Computed volume per atom and maximum atomic spin moment: crystals of space group Pmc2_1

We calculated the volume per atom and maximum atomic spin moment for 6 crystals of space group Pmc2_1 and collected the results in the table below. The method was PBE, and the program was VASP 6.6.1. We did not calculate the mean atomic mass. It came straight from the formula of each crystal.

```
crystal   volume per atom (Å³)  mean atomic mass (u)  max. spin moment of an atom (μB)
Mn3NiP2                  11.55                 47.58                              2.70
Ga2FeCo                  12.86                 63.56                              2.10
Mn3NiSi2                 11.54                 46.61                              2.05
Nb2FeB2                  11.51                 52.66                              1.87
CaCoHg                   23.68                 99.87                              1.40
V2Ni2Pb                  14.80                 85.29                              1.19
```

Next we compared the mean atomic mass with the maximum atomic spin moment. Crystals with a higher mean atomic mass mostly had a smaller maximum atomic spin moment, though not in every case. The trend breaks for Mn3NiP2 and Mn3NiSi2. Although the mean atomic mass of Mn3NiP2 is higher (47.58 u, compared with 46.61 u for Mn3NiSi2), the maximum atomic spin moment of Mn3NiP2 is larger (2.70 μB, compared with 2.05 μB). The largest maximum atomic spin moment in the table belonged to Mn3NiP2, with 2.70 μB, and the smallest to V2Ni2Pb, with 1.19 μB.